We used GPAW with LDA to calculate the Fermi velocity and density of states near the Fermi level of 9 crystals of space group P-3m1, and the table summarizes what came out. Before the calculations, the structures were relaxed with a different method, PBEsol. The column of mean atomic masses is derived from the formulas, not from the calculations.

| crystal | mean atomic mass (u) | mean Fermi velocity (×10⁵ m/s) | DOS within 0.2 eV of the Fermi level (states/eV per atom) |
|---|---|---|---|
| AgAu2 | 167.27 | 12.82 | 0.272 |
| CuPtSn2 | 124.01 | 9.10 | 0.368 |
| Cu2Pt | 107.39 | 8.21 | 0.356 |
| Ni2Pt | 104.16 | 2.78 | 1.655 |
| Fe2Pt | 102.26 | 2.59 | 1.231 |
| NiPd | 82.56 | 2.04 | 1.991 |
| ZrWN2 | 75.77 | 3.96 | 0.285 |
| CoNiS2 | 45.44 | 3.13 | 0.862 |
| Fe2N | 41.90 | 2.36 | 1.142 |

On the whole, crystals with a higher density of states near the Fermi level tend to have a lower Fermi velocity, although the trend is not without exceptions. CuPtSn2 and ZrWN2 run against this tendency. Although the density of states near the Fermi level of CuPtSn2 is higher, 0.368 states/eV per atom as against 0.285 states/eV per atom, its Fermi velocity (9.10 ×10⁵ m/s) is higher than that of ZrWN2 (3.96 ×10⁵ m/s). Ni2Pt and Fe2N also go against the tendency: Ni2Pt has the higher density of states near the Fermi level (1.655 states/eV per atom against 1.142 states/eV per atom), yet its Fermi velocity is higher than that of Fe2N (2.78 ×10⁵ m/s against 2.36 ×10⁵ m/s). Averaged over the 3 crystals that contain nickel, the Fermi velocity is 2.65 ×10⁵ m/s, whereas the remaining crystals average 6.51 ×10⁵ m/s.